### Computed band gaps for crystals that contain indium

For 7 crystals that contain indium, the table gives the band gaps. The calculations used HSE06 as implemented in the unnamed plane-wave code. The crystal structures had been relaxed beforehand with PBE. Unlike the other columns, the mean atomic mass comes from the formula, not from the calculations.

```
crystal            mean atomic mass (u)  band gap (eV)
GaInAs2 (R3m)                     83.60           0.21
GaInN2 (R3m)                      53.14           1.10
AlInAsP (P-4m2)                   61.92           1.60
GaInSb2 (R3m)                    107.02           0.00
InN (WC type)                     64.41           0.00
Sc4Al3InN8 (C2/m)                 30.48           2.17
GaInBi2 (R3m)                    150.63           0.00
```

The mean band gap is 0.33 eV over the 4 crystals that contain gallium and 1.26 eV over the remaining ones. In general, a higher mean atomic mass goes with a smaller band gap, with some exceptions. The tendency does not hold for GaInAs2 and InN. Although the mean atomic mass of GaInAs2 is higher (83.60 u against 64.41 u), its band gap is larger (0.21 eV against 0.00 eV).